Listed below are the volume per atom and maximum atomic spin moment of 16 crystals that contain copper. All values were calculated with r2SCAN+D3(BJ) using VASP.

```
crystal             volume per atom (Å³)  max. spin moment of an atom (μB)
Al2CuO4 (spinel)                   9.304                              0.67
CuSiO3 (Pmma)                     11.211                              0.69
CuSnO3 (Pmma)                     11.553                              0.67
CuH4Cl2O2 (Pmna)                  11.783                              0.66
CuGeO3 (Pmma)                     11.675                              0.69
CuGeH12N2O6 (P-1)                  6.938                              0.64
CuF (I4/mmm)                      11.441                              0.07
CuSe2O5 (C2/c)                    13.543                              0.65
CuSnH12N2O6 (P-1)                  7.484                              0.65
Gd2CuO4 (I4/mmm)                  12.627                              6.75
CuF2 (Pbca)                       10.695                              0.74
CuAs2O4 (P4_2/mbc)                14.425                              0.67
CuSiH12N2O6 (P-1)                  6.623                              0.64
CuCl2 (C2/m)                      21.147                              0.55
CuPbH12N2O6 (P-1)                  7.775                              0.64
Li2MgCuF6 (P4/mmm)                11.648                              0.77
```

The volume per atom ranges from 6.623 Å³ for CuSiH12N2O6 to 21.147 Å³ for CuCl2. For these crystals, the maximum atomic spin moment shows no clear dependence on the volume per atom. A mean volume per atom of 7.205 Å³ is found for the 4 crystals that contain nitrogen, compared with 12.588 Å³ for the rest.